# Calculated values of band gap and formation energy for crystals of space group Pm

Using PBE in VASP 6.6.1, we calculated the band gap and formation energy of 9 crystals of space group Pm, which the table below summarizes.

```
crystal        band gap (eV)  formation energy (eV/atom)
NiPt5Si5Ge              0.00                       -0.52
Ni2Ru2Si3Ge             0.00                       -0.50
Ni3OsB4                 0.00                       -0.21
AlGaCo2Cu2As2           0.00                       -0.15
SiGePbN4                0.46                        0.13
MgCdSn2O4               0.69                       -1.45
Y2AlGaN4                1.18                       -1.09
YGaH2O4                 3.14                       -2.03
Y2SiGeO7                4.17                       -2.92
```

Averaged over the 3 crystals that contain yttrium, the band gap is 2.83 eV, against 0.19 eV for the other crystals. The formation energy mostly decreases as the band gap increases. SiGePbN4 departs from this trend. Its band gap is larger than that of NiPt5Si5Ge (0.46 eV against 0.00 eV), yet its formation energy is higher (0.13 eV/atom against -0.52 eV/atom).

PBE usually gives band gaps smaller than measured values.